Calculations with PBEsol in Quantum ESPRESSO 7.5 gave the shear modulus, elastic constant C12 and band gap listed here. The table holds 14 crystals with the half-Heusler structure that contain germanium.

\begin{tabular}{lrrr}
\hline
crystal & shear modulus (GPa) & C12 (GPa) & band gap (eV) \\
\hline
LiInGe & 36.8 & 28.11 & 0.00 \\
AlCuGe & 10.2 & 89.49 & 0.00 \\
CoSiGe & 52.3 & 129.23 & 0.00 \\
NaAlGe & 33.6 & 19.28 & 0.23 \\
ScAuGe & 44.9 & 90.27 & 0.30 \\
HfPdGe & 59.7 & 123.36 & 0.58 \\
NbRhGe & 74.8 & 155.24 & 0.64 \\
TiNiGe & 90.8 & 108.92 & 0.67 \\
ZrPdGe & 59.4 & 117.35 & 0.69 \\
TiPdGe & 55.2 & 128.45 & 0.71 \\
ZrNiGe & 86.7 & 94.03 & 0.72 \\
TiPtGe & 64.6 & 140.29 & 0.89 \\
TaIrGe & 81.3 & 177.87 & 0.90 \\
ZrPtGe & 65.1 & 127.31 & 1.25 \\
\hline
\end{tabular}

Sort the crystals by shear modulus. The band gap then mostly rises along the list. So a higher shear modulus tends to go with a larger band gap. The tendency does not hold for TiNiGe and TiPtGe. The shear modulus is 90.8 GPa for TiNiGe and 64.6 GPa for TiPtGe. The band gap is 0.67 eV for TiNiGe and 0.89 eV for TiPtGe, so smaller for TiNiGe. The same happens with NbRhGe and TiPdGe. Here NbRhGe has a higher shear modulus of 74.8 GPa, while TiPdGe has 55.2 GPa. Still, the band gap of NbRhGe is smaller: 0.64 eV, compared with 0.71 eV for TiPdGe.